Calculated lattice parameter a, elastic constant C44 and maximum zone-centre phonon frequency without LO shift of crystals with the rock-salt structure

For each of 8 crystals with the rock-salt structure, the table gives the lattice parameter a, elastic constant C44 and maximum zone-centre phonon frequency without LO shift, computed with rev-vdW-DF2 using the CP2K code.

```
crystal,a (Å),C44 (GPa),"max. phonon at Γ, no LO shift (cm⁻¹)"
BaTe,7.037,11.1,95
PbTe,6.602,14.2,32
YSb,6.199,25.3,162
YAs,5.812,39.8,183
YP,5.655,48.2,248
YN,4.898,124.0,186
ZrC,4.689,155.3,421
ScN,4.496,168.8,295
```

The lattice parameter a and the maximum zone-centre phonon frequency without LO shift pull in opposite directions for most of these crystals, a larger lattice parameter a generally coming with a lower maximum zone-centre phonon frequency without LO shift. One pair that breaks the pattern is BaTe and PbTe. Although BaTe has a larger lattice parameter a (7.037 Å, compared with 6.602 Å for PbTe), its maximum zone-centre phonon frequency without LO shift is higher (95 cm⁻¹, compared with 32 cm⁻¹). For maximum zone-centre phonon frequency without LO shift, ZrC sits at the upper end of the table with 421 cm⁻¹ and PbTe at the lower end with 32 cm⁻¹.